For 9 crystals that contain titanium, we calculated the band gaps with PBE, using FLEUR, and gathered the results in the table. The structures themselves were not relaxed in these calculations. That step had been done earlier with LDA. The mean atomic mass is simply worked out from the formula, not calculated like the other properties.

```
crystal         structure  band gap (eV)  mean atomic mass (u)
TiSi2            fluorite           0.00                    35
TiTaCN                R3m           0.00                    64
NaTiS2               R-3m           0.00                    34
TiNbN2             P4/mmm           0.00                    42
TiSiC2               P3m1           1.09                    25
TiSiO4               Cmmm           1.14                    23
TiPb2O4            I4/mmm           1.26                    75
SrTiO3   cubic perovskite           1.94                    37
TiO2                 Pbcn           2.72                    27
```

Sorting the crystals by mean atomic mass does not bring any clear order to their band gaps. Among the 4 crystals that contain oxygen, the mean band gap is 1.77 eV. The remaining crystals average 0.22 eV.

PBE typically underestimates band gaps compared with measurements.